# Crystals of four elements: calculated formation energy and band gap

For 12 crystals of four elements, we calculated the formation energy and band gap with r2SCAN+rVV10, using the unnamed plane-wave code, and the results are collected in the table below. The mean atomic mass is included for reference and is obtained from the formula alone, not from the calculations.

```
crystal      structure  formation energy (eV/atom)  band gap (eV)  mean atomic mass (u)
In8WSe6S          P3m1                      -0.332          0.000                   101
HfIn2CdO6        P-6m2                      -2.050          0.000                    62
TaWMoS6             Cm                      -1.113          0.000                    73
GaInSbN             Cm                      -0.032          0.000                    80
Zn5CdTe3Se3       P3m1                      -0.616          0.516                    88
Al4Si4Te3S          Pm                      -0.388          1.151                    53
Ca2AlAgTe4       I-42m                      -0.950          2.021                    91
La4TeSO4          Cmmm                      -3.375          2.788                    78
ZrTiPb2O6          R3m                      -2.678          2.962                    65
HfSnPb2O6       P4/mmm                      -2.210          2.965                    81
Sr2HfSnO6       P4/mmm                      -3.111          3.565                    57
Sr2TiSnO6        Fm-3m                      -3.034          3.608                    44
```

Averaged over the 3 crystals that contain tin, the band gap is 3.379 eV, compared with 1.049 eV for the remaining ones. Crystals with a larger band gap tend to have a lower formation energy. An exception is Al4Si4Te3S: its band gap is larger than that of HfIn2CdO6 (1.151 eV against 0.000 eV), yet its formation energy is higher (-0.388 eV/atom against -2.050 eV/atom). Another case that runs against the trend involves Zn5CdTe3Se3 and TaWMoS6. Although the band gap of Zn5CdTe3Se3 is larger (0.516 eV versus 0.000 eV), its formation energy (-0.616 eV/atom) is higher than that of TaWMoS6 (-1.113 eV/atom).